**Summary: density, mean nearest-neighbour distance, band gap and formation energy of crystals of space group P3m1**

The table lists the density, mean nearest-neighbour distance, band gap and formation energy of 9 crystals of space group P3m1, which I calculated with MS2 in GPAW.

```
crystal  density (g/cm³)  mean nearest-neighbour distance (Å)  band gap (eV)  formation energy (eV/atom)
YScN2              4.387                               2.2069           1.31                      −1.744
ScCuNF             3.975                               1.9431           0.94                      −1.335
MgZnSe2            4.211                               2.4806           2.08                      −0.993
AlGeP              3.382                               2.3783           0.98                      −0.452
GaBN2              5.120                               1.6556           3.13                      −0.383
GaAlSb2            4.893                               2.6530           0.50                      −0.178
CuPt              16.080                               2.5768           0.00                      −0.097
InBN2              6.172                               1.6991           0.84                       0.163
Si5Pb              4.238                               2.3918           0.00                       0.275
```

Most crystals with a larger band gap have a lower formation energy. Compared with ScCuNF, GaBN2 has a larger band gap (3.13 eV against 0.94 eV) and still a formation energy that is higher (−0.383 eV/atom against −1.335 eV/atom).